For 8 crystals that contain nickel, the maximum atomic spin moments given here were obtained from rSCAN calculations carried out with VASP. The calculations start from structures that had already been relaxed with PBE. The mean atomic mass listed in the table is not a result of the calculations but follows directly from the chemical formula.

| crystal | structure | mean atomic mass (u) | max. spin moment of an atom (μB) |
|---|---|---|---|
| MnZnNiSn | P4mm | 74.43 | 3.7 |
| Fe3Co2Ni7 | Pmmm | 58.02 | 3.1 |
| FeNi | R-3m | 57.27 | 2.9 |
| Co2NiPt | I4/mmm | 92.91 | 2.1 |
| InCo2Ni | I4/mmm | 72.84 | 1.8 |
| K2NiF4 | I4/mmm | 30.41 | 1.8 |
| NiO | R-3m | 37.35 | 1.6 |
| TiTaNi4 | F-43m | 77.26 | 0.6 |

Of all the crystals in the table, MnZnNiSn shows the largest maximum atomic spin moment (3.7 μB) and TiTaNi4 the smallest (0.6 μB). The values give no clear sign that the mean atomic mass depends on the maximum atomic spin moment here.